Volume per atom and Poisson's ratio of crystals that contain palladium

The table lists volume per atom and Poisson's ratio for 10 crystals that contain palladium, calculated with PET-OMat-S in UPET.

```
crystal	volume per atom (Å³)	Poisson's ratio
Co2NiPd (P4/mmm)	12.1	0.294
Y2Pd2SiTe (R3m)	22.9	0.309
ZrTiPdSi3 (Amm2)	16.0	0.310
FePdPt (P3m1)	14.5	0.312
Pd4Si3Ge (Cmc2_1)	15.5	0.343
Pd3Ir (P-3m1)	15.0	0.358
Cu2Pd5 (C2/m)	14.4	0.368
Ni3Pd2PtSiGe2 (Pm)	13.7	0.373
InCuAgPd (P3m1)	17.3	0.379
Au3Pd2Pt2Rh (P2/m)	16.1	0.383
```

Poisson's ratio and volume per atom show no clear relation in this table. The Poisson's ratio is highest for Au3Pd2Pt2Rh (0.383) and lowest for Co2NiPd (0.294).